# Computed minimum direct gap and formation energy for crystals of space group Cmc2_1 that contain oxygen

Below are r2SCAN values of minimum direct gap and formation energy for 10 crystals of space group Cmc2_1 that contain oxygen, all calculated with VASP.

```
crystal   minimum direct gap (eV)  formation energy (eV/atom)
Mg3Zr2O7                    4.950                       −3.30
Mg3Ti2O7                    3.308                       −3.18
BaCaSnO4                    3.463                       −2.61
Al4CO4                      4.500                       −2.57
NbBiO4                      3.138                       −2.33
Li2GeO3                     4.563                       −2.17
Na2GeO3                     4.014                       −1.99
Ga4CO4                      3.195                       −1.54
NaCuO2                      1.700                       −1.11
In4CO4                      1.457                       −1.10
```

The minimum direct gap is usually smaller where the formation energy is higher. Compared with Mg3Ti2O7, Li2GeO3 has a higher formation energy (−2.17 eV/atom versus −3.18 eV/atom) and yet a larger minimum direct gap (4.563 eV versus 3.308 eV).

In4CO4 has the highest formation energy (−1.10 eV/atom) and Mg3Zr2O7 the lowest formation energy (−3.30 eV/atom). Going down the group, the formation energy rises at each step: Al4CO4 −2.57 eV/atom, Ga4CO4 −1.54 eV/atom, In4CO4 −1.10 eV/atom.